## Crystals of four elements compared by band gap, bulk modulus and transverse speed of sound

The table lists band gap, bulk modulus and transverse speed of sound for 13 crystals of four elements, all computed with PBEsol in VASP.

```
crystal              band gap (eV)  bulk modulus (GPa)  transverse speed of sound (km/s)
BaSrNb2O6 (Fm-3m)              0.0               188.4                              3.80
NbCoIrRu (Pmmm)                0.0               301.1                              3.43
Zn2GaCuS4 (I-42m)              1.3                83.1                              2.89
Al5Sb3AsP (Cm)                 0.7                62.0                              2.93
CdAg2SnTe4 (I-42m)             0.0                44.7                              1.48
Al3CuAs2Te2 (P-4m2)            0.8                64.8                              2.60
AlGa2SbAs2 (I-4m2)             0.3                63.2                              2.74
NbVBC (P3m1)                   0.0               279.3                              4.85
TiNi4SiO8 (F-43m)              0.7               209.5                              3.58
HfVSn2O8 (Immm)                0.0               209.2                              3.64
AlIn2Sb2P (P3m1)               0.0                50.8                              2.15
Al2InP2N (Imm2)                0.8                99.9                              3.62
Zn4SiGeO8 (P3m1)               1.9               133.8                              2.36
```

The highest bulk modulus belongs to NbCoIrRu (301.1 GPa) and the lowest to CdAg2SnTe4 (44.7 GPa). Crystals with a higher transverse speed of sound mostly have a higher bulk modulus too. BaSrNb2O6 and NbCoIrRu go against this: BaSrNb2O6 has the higher transverse speed of sound (3.80 km/s vs 3.43 km/s), yet its bulk modulus is lower (188.4 GPa vs 301.1 GPa). With almost equal transverse speed of sound (3.58 km/s and 3.62 km/s), TiNi4SiO8 and Al2InP2N still differ clearly in bulk modulus (209.5 GPa and 99.9 GPa). Mean bulk modulus: 256.3 GPa for the 3 crystals that contain niobium, 102.1 GPa for the others.

The band gaps here are from PBEsol, which typically gives values smaller than measured.